## The lattice parameter a and density of states near the Fermi level of crystals with the rock-salt structure, calculated

This table holds lattice parameter a and density of states near the Fermi level of 10 crystals with the rock-salt structure, all worked out by calculation in GPAW 26.7.0 with PBEsol.

```
crystal  a (Å)  DOS within 0.2 eV of the Fermi level (states/eV per atom)
HfN       4.51                                                        0.3
BeTe      5.30                                                        0.3
CdSe      5.62                                                        0.3
SnP       5.51                                                        0.3
AlAs      5.25                                                        0.4
ScS       5.15                                                        0.5
PdSe      5.20                                                        0.6
SnPb      6.21                                                        0.6
ZrTe      5.79                                                        1.0
MoP       4.90                                                        1.2
```

Knowing the lattice parameter a of a crystal in this table says little about its density of states near the Fermi level.